This table gives the maximum gap near the Fermi level, distance to the site's neighbours and change in volume per atom of 9 antimony-doped crystals. The figures were calculated, using HSE06 within the unnamed code.

| crystal | crystal structure | defect | max. gap near the Fermi level (eV) | mean distance to neighbours (Å) | change in volume (%) |
|---|---|---|---|---|---|
| Y2Si2O7 | P2_1/m | Sb-doped, cell of 44 atoms | 2.880 | 1.949 | 1.629 |
| SiO2 | I-42d | Sb-doped, cell of 48 atoms | 3.322 | 1.971 | 2.509 |
| Zn2PN3 | Cmc2_1 | Sb-doped, cell of 36 atoms | 2.489 | 2.306 | 6.863 |
| Al4C3 | R-3m | Sb-doped, cell of 63 atoms | 1.381 | 2.441 | 3.917 |
| In4CuAg3Te8 | P-4 | Sb-doped, cell of 32 atoms | 0.688 | 2.735 | -0.298 |
| MgHg3Te4 | I-42m | Sb-doped, cell of 32 atoms | 0.570 | 2.764 | -0.218 |
| CdSe | zinc blende | Sb-doped, cell of 32 atoms | 1.249 | 2.804 | 2.308 |
| MgSe | wurtzite | Sb-doped, cell of 48 atoms | 1.346 | 2.903 | 1.631 |
| Sn3Pb3Se5S | P3m1 | Sb-doped, cell of 48 atoms | 0.478 | 2.924 | 1.409 |

As a general trend, a crystal with a larger distance to the site's neighbours tends to have a smaller maximum gap near the Fermi level. Compare Sb-doped MgSe with Sb-doped In4CuAg3Te8. The distance to the site's neighbours is 2.903 Å for Sb-doped MgSe and 2.735 Å for Sb-doped In4CuAg3Te8, so Sb-doped MgSe has the larger distance to the site's neighbours, but its maximum gap near the Fermi level is larger: 1.346 eV against 0.688 eV. The maximum gap near the Fermi level ranges from 0.478 eV for Sb-doped Sn3Pb3Se5S up to 3.322 eV for Sb-doped SiO2.